## A survey of density of states near the Fermi level and Fermi velocity in crystals with the Heusler structure

For 8 crystals with the Heusler structure, the density of states near the Fermi level and Fermi velocity were calculated with WC, using Quantum ESPRESSO 7.5. The results are collected in the table that follows. The crystal structures used here had previously been relaxed with r2SCAN. Unlike the other columns, the mean atomic mass was not calculated but derived from each formula.

| crystal | DOS within 0.2 eV of the Fermi level (states/eV per atom) | mean atomic mass (u) | mean Fermi velocity (×10⁵ m/s) |
|---|---|---|---|
| Cu2AgSn | 0.221 | 88.4 | 11.988 |
| GaFeCo2 | 0.269 | 60.9 | 6.229 |
| CuAu2Sn | 0.269 | 144.0 | 8.966 |
| InFeCo2 | 0.388 | 72.1 | 5.115 |
| ZnFeCo2 | 0.765 | 59.8 | 2.578 |
| TiAlNi2 | 0.858 | 48.1 | 3.083 |
| TiNbRu2 | 1.066 | 85.7 | 3.040 |
| FeCo2Pb | 1.297 | 95.2 | 1.790 |

Among these crystals, Cu2AgSn has the highest Fermi velocity, at 11.988 ×10⁵ m/s, and FeCo2Pb the lowest, at 1.790 ×10⁵ m/s. As a rule, though not without exceptions, the Fermi velocity falls as the density of states near the Fermi level rises. The trend fails for TiAlNi2 against ZnFeCo2: TiAlNi2 leads in density of states near the Fermi level (0.858 states/eV per atom against 0.765 states/eV per atom), but its Fermi velocity is higher (3.083 ×10⁵ m/s against 2.578 ×10⁵ m/s).